Here are 11 point defects in crystals that contain tellurium, each with its defect formation energy and outward shift of the neighbours. None of these numbers is measured. They come from SevenNet-0+D3(BJ) calculations that I ran in SevenNet 0.13.0.

```
crystal,crystal structure,defect,defect formation energy (eV),mean outward shift of neighbours (Å)
Hf2TeSe3,P2_1/m,"Se vacancy (site 1 of 3), cell of 23 atoms",3.3,0.2
Al2Te3,R3,"Te vacancy (site 3 of 4), cell of 29 atoms",1.7,-0.6
W2TeSe2S,P3m1,"Se vacancy (site 1 of 2), cell of 23 atoms",2.9,0.0
BiSbTe3,–,"Bi vacancy, sheet, cell of 19 atoms",1.4,0.1
MgTe,wurtzite,"Mg vacancy, cell of 35 atoms",2.2,-0.3
Zn5Te3Se2,R3m,"Zn vacancy (site 1 of 5), cell of 29 atoms",2.0,-0.2
TeO2,P4_12_12,"Te vacancy, cell of 23 atoms",1.4,0.3
Bi4Te3S3,P2/m,"Bi-on-Te antisite (6-fold site), cell of 30 atoms",0.8,0.0
Bi2Te3,R-3m,"Bi-on-Te antisite (6-fold site), cell of 35 atoms",1.4,0.0
Mo2TeSeS2,P3m1,"Se-on-S antisite (site 1 of 2), −3% biaxial strain in the (0001) plane, cell of 24 atoms",0.6,0.0
Al8Te4SeS3,–,"Se-on-Te antisite (site 1 of 2), sheet, cell of 32 atoms",-1.3,-0.1
```

There is no obvious pattern connecting the defect formation energy with the outward shift of the neighbours in this set. Of all the crystals in the table, the Te vacancy in TeO2 has the largest outward shift of the neighbours, 0.3 Å. The smallest outward shift of the neighbours, −0.6 Å, belongs to the Te vacancy in Al2Te3.